### Computed mean nearest-neighbour distances for crystals that contain palladium

For 10 crystals that contain palladium I have computed the mean nearest-neighbour distances with SevenNet-l3i5, using SevenNet. The results are collected in the table below. Unlike the other columns, the mean atomic mass requires no calculation of the kind described here, since it is fixed by the formula.

| crystal | structure | mean atomic mass (u) | mean nearest-neighbour distance (Å) |
|---|---|---|---|
| Co6NiPd | Pmm2 | 65 | 2.4733 |
| NiPd3Si3Ge | Pm | 67 | 2.4194 |
| MnFe2Pd | P3m1 | 68 | 2.4402 |
| Ni3Pd3Si2Ge | P-6 | 69 | 2.4012 |
| Co2Ni2CuPd3 | Pmm2 | 77 | 2.5389 |
| Co6PdIr | Pmm2 | 82 | 2.4901 |
| NiPd | WC type | 83 | 2.6273 |
| Pd3Bi2S2 | R-3m | 114 | 2.5226 |
| Pd3Sn7 | Im-3m | 115 | 2.8380 |
| Au3Pd | C2/m | 174 | 2.8643 |

Of the crystals in the table, Au3Pd has the largest mean nearest-neighbour distance, 2.8643 Å, and Ni3Pd3Si2Ge the smallest, 2.4012 Å. I find that mean atomic mass and mean nearest-neighbour distance tend to rise together: where the mean atomic mass is higher, the mean nearest-neighbour distance is usually larger as well. A counterexample: Ni3Pd3Si2Ge (mean atomic mass 69 u, mean nearest-neighbour distance 2.4012 Å) and Co6NiPd (mean atomic mass 65 u, mean nearest-neighbour distance 2.4733 Å). The mean atomic mass of Ni3Pd3Si2Ge is higher, yet its mean nearest-neighbour distance is smaller.